The table lists 10 crystals that contain caesium with their band gap and volume per atom. We calculated these values with PBEsol+D3, using GPAW 26.7.0.

| crystal | structure | band gap (eV) | volume per atom (Å³) |
|---|---|---|---|
| CsPbF3 | cubic perovskite | 2.433 | 21.790 |
| CsSrCl3 | cubic perovskite | 5.044 | 34.594 |
| CsGeBr3 | cubic perovskite | 0.250 | 32.244 |
| CsNa2Bi | Heusler | 0.214 | 32.687 |
| Cs2CdPbI6 | Fm-3m | 0.940 | 43.591 |
| CsCdCl3 | cubic perovskite | 1.674 | 27.782 |
| CsZnCl3 | cubic perovskite | 1.427 | 24.091 |
| Cs2CdPbF6 | Fm-3m | 3.525 | 19.575 |
| Cs2CdPbH6 | Fm-3m | 0.000 | 16.425 |
| CsPbI3 | cubic perovskite | 1.039 | 47.607 |

The volume per atom spans from 16.425 Å³ for Cs2CdPbH6 to 47.607 Å³ for CsPbI3. No systematic dependence of the volume per atom on the band gap appears in these data.

PBEsol+D3 usually gives band gaps that are smaller than measured.